# Surface energy and minimum direct gap of films with (110) faces

Calculated values of the surface energy and minimum direct gap follow for 9 films with (110) faces. The method is PBEsol, and the program is VASP 6.6.1.

| crystal | crystal structure | film | surface energy (J/m²) | minimum direct gap (eV) |
|---|---|---|---|---|
| Li3ICl2(110) | I4/mmm | 13.7 Å | 0.036 | 4.882 |
| Rb2NiF6(110) | Fm-3m | 8.9 Å | 0.187 | 1.387 |
| Sn2SeS3(110) | Imm2 | 5.2 Å | 0.348 | 1.223 |
| ZnSe(110) | zinc blende | 17.9 Å | 0.413 | 1.562 |
| Ga2InAs3(110) | Cmc2_1 | 12.0 Å | 0.526 | 0.927 |
| SnO2(110) | rutile | 16.8 Å | 1.185 | 0.782 |
| LiInO2(110) | I4_1/amd | 6.1 Å | 1.427 | 1.704 |
| GaN(110) | zinc blende | 7.9 Å | 1.956 | 1.669 |
| MgO(110) | rock salt | 17.9 Å | 2.356 | 2.180 |

The minimum direct gap ranges from 0.782 eV for SnO2(110) to 4.882 eV for Li3ICl2(110). Between the surface energy and the minimum direct gap there is no clear relation in this data.